**Effective electron mass, band gap and effective hole mass for crystals of space group P3m1**

Calculated effective electron mass, band gap and effective hole mass for 7 crystals of space group P3m1 are given in the table. The calculations used revPBE as implemented in PySCF. The geometries used here come from an earlier relaxation with r2SCAN.

\begin{tabular}{lrrr}
\hline
crystal & electron mass (mₑ) & band gap (eV) & hole mass (mₑ) \\
\hline
LaScO3 & 1.0 & 3.569 & 1.892 \\
ZnS & 0.2 & 2.247 & 0.392 \\
Al3AsP2 & 0.3 & 1.499 & 0.318 \\
ZnSe & 0.1 & 1.424 & 0.253 \\
ZnTe & 0.1 & 1.415 & 0.211 \\
MgPbTeSe & 0.4 & 0.706 & 0.472 \\
Zn4TeSe2S & 0.1 & 0.504 & 0.288 \\
\hline
\end{tabular}

The largest effective hole mass in the table belongs to LaScO3 (1.892 mₑ), and the smallest to ZnTe (0.211 mₑ). The effective hole mass and the effective electron mass broadly rise together. Crystals with a larger effective hole mass mostly also have a larger effective electron mass. This does not hold for ZnS and Al3AsP2. Although the effective hole mass of ZnS is larger (0.392 mₑ compared with 0.318 mₑ), its effective electron mass is smaller (0.2 mₑ compared with 0.3 mₑ).